Calculated minimum direct gap and formation energy of crystals of space group Pnma

For this exercise we take 8 crystals of space group Pnma and tabulate their minimum direct gap and formation energy, values that were calculated with PBEsol using VASP.

| crystal | minimum direct gap (eV) | formation energy (eV/atom) |
|---|---|---|
| LaBO3 | 4.8 | -3.18 |
| LiZnPO4 | 4.1 | -2.19 |
| GaPO4 | 3.8 | -2.18 |
| BaGaBO4 | 3.8 | -2.52 |
| Lu3NbO7 | 2.8 | -3.38 |
| InSnBr3 | 1.9 | -0.82 |
| ZnAgF3 | 1.3 | -1.73 |
| TlAgTe | 0.6 | -0.17 |

- Of all the crystals in the table, LaBO3 has the largest minimum direct gap, 4.8 eV, and TlAgTe the smallest, 0.6 eV.
- The minimum direct gap and the formation energy tend to move in opposite directions: where the minimum direct gap is larger, the formation energy is usually lower.
- LiZnPO4 and Lu3NbO7 go against this tendency. LiZnPO4 has the larger minimum direct gap (4.1 eV against 2.8 eV), yet its formation energy is higher: -2.19 eV/atom against -3.38 eV/atom.